**Formation energy and minimum direct gap across crystals that contain cobalt**

This table holds formation energy and minimum direct gap for 8 crystals that contain cobalt. The values come from PBEsol calculations in VASP 6.6.1.

| crystal | structure | formation energy (eV/atom) | minimum direct gap (eV) |
|---|---|---|---|
| CaTiCo2O6 | R32 | -1.95 | 0.29 |
| CaCo2O4 | spinel | -1.65 | 1.00 |
| VCoNiSi3 | R3m | -0.51 | 0.85 |
| Na3In2CoO6 | C2/m | -1.56 | 1.23 |
| CaZrCo2O6 | R32 | -2.14 | 0.31 |
| Co2O3 | R-3c | -1.18 | 0.62 |
| NbCoPb | half-Heusler | -0.01 | 1.29 |
| CaHfCo2O6 | R32 | -2.14 | 0.34 |

The minimum direct gap is largest for NbCoPb (1.29 eV) and smallest for CaTiCo2O6 (0.29 eV). Where the minimum direct gap is larger, the formation energy is mostly higher as well. Compare CaCo2O4 and Co2O3: the minimum direct gap is 1.00 eV against 0.62 eV, the formation energy -1.65 eV/atom against -1.18 eV/atom, so CaCo2O4 combines a larger minimum direct gap with a formation energy that is lower.